Calculated minimum direct gaps of crystals that contain mercury

Calculations with HSE06@PBE in GPAW 26.7.0 gave the minimum direct gaps shown here. The table contains 16 crystals that contain mercury. Keep in mind where the structures come from. They were relaxed earlier with PBE. The mean atomic mass is listed for reference. It was not computed. It is fixed by the formula.

```
crystal      structure  mean atomic mass (u)  minimum direct gap (eV)
ZnHgF4        I4_1/amd                  57.0                      3.6
Mg2HgS3         P6_3mc                  57.6                      2.0
ZnHgSn2O6           R3                  59.9                      2.1
ZrTa2HgO8           Cm                  65.1                      3.3
K2HgSiSe4          I-4                  77.8                      2.3
HgF2          fluorite                  79.5                      3.0
MgHg2SeS2         P3m1                  94.8                      1.0
HgSnPb4S6        P-3m1                 111.7                      0.7
Mg2Cd3HgTe6         Cm                 112.7                      1.5
ZnHg2Se3            C2                 117.2                      1.7
BeCd2HgTe4          Pm                 118.1                      1.3
CdHgTeS             P2                 118.2                      0.9
Mg2Hg3Te4S          Cm                 119.3                      0.9
Hg2As3I           C2/c                 125.5                      1.3
ZnHgPb6Se8        P2/m                 133.8                      1.2
HgTe            P3_121                 164.1                      1.2
```

Which crystal has the largest minimum direct gap? It is ZnHgF4, at 3.6 eV. The smallest belongs to HgSnPb4S6, at 0.7 eV. Now compare minimum direct gap and mean atomic mass. Crystals with a larger minimum direct gap mostly have a lower mean atomic mass. This is a tendency, not a strict rule. Here is a case that breaks the rule. Hg2As3I has a minimum direct gap of 1.3 eV, HgSnPb4S6 one of 0.7 eV. So the minimum direct gap is larger for Hg2As3I. Its mean atomic mass is 125.5 u, though, and that is higher than 111.7 u for HgSnPb4S6. Split the table in two. The 5 crystals that contain sulfur have a mean minimum direct gap of 1.1 eV. The others have a mean of 2.0 eV.